**Table of Fermi velocities for crystals that contain silver**

Below are 10 crystals that contain silver with their Fermi velocities. The values come from calculations with PBE, run in GPAW 26.7.0. Before these calculations, all crystal structures had been relaxed with PBEsol. The mean atomic mass needs no calculation. The formula alone fixes it.

```json
[
  {"crystal": "AgAu (R-3m)", "mean Fermi velocity (×10⁵ m/s)": 13.6, "mean atomic mass (u)": 152.42},
  {"crystal": "AgAu (WC type)", "mean Fermi velocity (×10⁵ m/s)": 12.8, "mean atomic mass (u)": 152.42},
  {"crystal": "InAg (R-3m)", "mean Fermi velocity (×10⁵ m/s)": 11.8, "mean atomic mass (u)": 111.34},
  {"crystal": "AgSe (zinc blende)", "mean Fermi velocity (×10⁵ m/s)": 5.2, "mean atomic mass (u)": 93.42},
  {"crystal": "CuAgRu (I4mm)", "mean Fermi velocity (×10⁵ m/s)": 4.0, "mean atomic mass (u)": 90.83},
  {"crystal": "In2AgN (P4/mmm)", "mean Fermi velocity (×10⁵ m/s)": 3.8, "mean atomic mass (u)": 87.88},
  {"crystal": "Ti2CuAg (P4mm)", "mean Fermi velocity (×10⁵ m/s)": 3.7, "mean atomic mass (u)": 66.79},
  {"crystal": "AgPt (CsCl type)", "mean Fermi velocity (×10⁵ m/s)": 3.7, "mean atomic mass (u)": 151.48},
  {"crystal": "YAgTeO (R3m)", "mean Fermi velocity (×10⁵ m/s)": 2.5, "mean atomic mass (u)": 85.09},
  {"crystal": "Na2AgN (P4/mmm)", "mean Fermi velocity (×10⁵ m/s)": 2.3, "mean atomic mass (u)": 41.96}
]
```

Most pairs of crystals follow one pattern. The one with the higher mean atomic mass also has the higher Fermi velocity. Not every pair fits. For AgPt the mean atomic mass is 151.48 u, for CuAgRu it is 90.83 u, so AgPt has the higher mean atomic mass. Its Fermi velocity, 3.7 ×10⁵ m/s, is still lower than that of CuAgRu, 4.0 ×10⁵ m/s. AgAu (WC type) and AgPt have nearly the same mean atomic mass, 152.42 u and 151.48 u. Their Fermi velocity differs clearly, 12.8 ×10⁵ m/s against 3.7 ×10⁵ m/s. At 13.6 ×10⁵ m/s, the Fermi velocity of AgAu (R-3m) is the highest here. The Fermi velocity of Na2AgN, 2.3 ×10⁵ m/s, is the lowest.